**Volume per atom and formation energy across crystals that contain phosphorus**

Below you'll find 16 crystals that contain phosphorus with their volume per atom and formation energy. These are calculated values. The method was PBEsol, run in CP2K.

```
crystal      structure  volume per atom (Å³)  formation energy (eV/atom)
K2BaMgP2O8       P-3m1                 13.41                       -2.62
Sr2NbPO6        P4/mmm                 12.64                       -2.50
BiPO4             Cmmm                 11.95                       -1.22
Ca3P2            P-3m1                 26.24                       -1.11
LuPt4P2       P4_2/mnm                 15.85                       -0.77
ScBP2             C2/m                 14.37                       -0.68
Mg3P2            P-3m1                 19.87                       -0.56
AlIn2As2P         Imm2                 25.81                       -0.29
GaIn3P4          P-43m                 24.30                       -0.28
Ga7Sb3As3P          P1                 25.15                       -0.21
AlIn3SbAsP2       Pmm2                 27.41                       -0.21
In4SbAsP2         Pmm2                 28.82                       -0.16
AlIn3Sb2P2        Pmm2                 29.01                       -0.15
GaBAsP             R3m                 17.06                       -0.11
In3Sb2P           Imm2                 31.95                       -0.09
Au3PTe4          I-42m                 29.92                        0.16
```

The formation energy ranges from -2.62 eV/atom for K2BaMgP2O8 to 0.16 eV/atom for Au3PTe4. Crystals with a higher formation energy mostly have a larger volume per atom as well. It is a tendency, not a strict rule. GaBAsP and Ca3P2 go against this. GaBAsP has the higher formation energy, -0.11 eV/atom against -1.11 eV/atom. Yet its volume per atom is smaller, 17.06 Å³ against 26.24 Å³. 3 crystals in the table contain oxygen. Their mean formation energy is -2.11 eV/atom, against -0.34 eV/atom for the others.